## Calculated maximum zone-centre phonon frequency without LO shift, shear modulus and minimum optical phonon frequency of crystals that contain calcium

The table below lists the maximum zone-centre phonon frequency without LO shift, shear modulus and minimum optical phonon frequency of 14 crystals that contain calcium, all calculated with SevenNet-l3i5 in SevenNet.

| crystal | structure | max. phonon at Γ, no LO shift (cm⁻¹) | shear modulus (GPa) | min. optical phonon at Γ (cm⁻¹) |
|---|---|---|---|---|
| Ca2In2O5 | I4/mmm | 858 | 37 | −279.84 |
| Ca2MgPdPt | Imm2 | 269 | 23 | 72.97 |
| CaRuSeO2 | P4/mmm | 522 | 33 | −154.98 |
| SrCa2As2 | P-3m1 | 197 | 18 | 88.04 |
| Na3CaBiSe4 | P-43m | 231 | 7 | 44.89 |
| CaLi2Mn3O8 | R-3m | 606 | 42 | 70.47 |
| CaSn2PbO6 | Fm-3m | 775 | 82 | −215.38 |
| SrCaZr2O6 | Pmm2 | 728 | 47 | 77.47 |
| Ca3ZnO4 | Pm-3m | 404 | 70 | −187.61 |
| Sr2CaHf3O9 | P4/mmm | 781 | 92 | −127.35 |
| Ca4ZnO5 | R-3m | 537 | 40 | 58.93 |
| Ca2MgZn3O6 | R3 | 569 | 29 | 100.78 |
| Ca2ZrTeO6 | C2/m | 660 | 61 | −233.91 |
| Ca2TiNbO6 | P4/mmm | 638 | 73 | −92.90 |

The highest maximum zone-centre phonon frequency without LO shift in this table is that of Ca2In2O5, 858 cm⁻¹, while the lowest is that of SrCa2As2, 197 cm⁻¹. As a rule, crystals with a higher shear modulus also have a higher maximum zone-centre phonon frequency without LO shift, though there are exceptions. Compare Ca3ZnO4 with Ca2In2O5. Although Ca3ZnO4 has the higher shear modulus of the two (70 GPa and 37 GPa), its maximum zone-centre phonon frequency without LO shift of 404 cm⁻¹ is lower than the 858 cm⁻¹ of Ca2In2O5. Among the crystals in the table, 11 contain oxygen. Their mean maximum zone-centre phonon frequency without LO shift is 643 cm⁻¹, whereas the mean for the others is 232 cm⁻¹. Look out for any negative numbers in this table. By convention, a negative phonon frequency represents an imaginary one, and that means the structure is not stable as it stands.